# Computed density, formation energy and mean nearest-neighbour distance across crystals of space group Cm that contain arsenic

This table gives the density, formation energy and mean nearest-neighbour distance of 16 crystals of space group Cm that contain arsenic as calculated with r2SCAN in the unnamed code. No calculation enters the mean atomic mass, which follows from the composition given by each formula.

```
crystal         density (g/cm³)  formation energy (eV/atom)  mean atomic mass (u)  mean nearest-neighbour distance (Å)
B6AsN5                    4.099                       -0.61                  17.5                                 1.61
B2AsN                     4.864                       -0.15                  27.6                                 1.72
B4AsP3                    3.605                       -0.36                  26.4                                 1.97
Ga3SbAsPN2                5.503                       -0.02                  58.1                                 2.11
AlGa5As2P4                4.261                       -0.53                  54.1                                 2.37
Al3Ga2InAs6               4.580                       -0.51                  65.4                                 2.46
Ga3InSbAs3                5.435                       -0.37                  83.8                                 2.50
AlInAuAs3                 6.217                       -0.16                  93.9                                 2.50
Zn3In3As2PTe3             5.441                       -0.47                  92.0                                 2.50
Ga7Sb4As3                 5.450                       -0.30                  85.7                                 2.52
Cd2Sn2AsP3                4.966                       -0.15                  78.8                                 2.53
Ga3In3Sb2As4              5.489                       -0.32                  91.4                                 2.55
Al5Ga6InSb9As3            4.928                       -0.30                  82.9                                 2.59
Bi5SbAs6                  7.634                        0.06                 134.7                                 2.68
GaIn7Sb7As                5.579                       -0.25                 112.5                                 2.75
Y5ScAs3Te3                5.760                       -1.73                  91.4                                 2.88
```

The mean nearest-neighbour distance and the mean atomic mass move mostly in the same direction: a larger mean nearest-neighbour distance usually goes with a higher mean atomic mass. Al5Ga6InSb9As3 and AlInAuAs3 go against this tendency: Al5Ga6InSb9As3 has the larger mean nearest-neighbour distance (2.59 Å against 2.50 Å), yet its mean atomic mass is lower, 82.9 u against 93.9 u.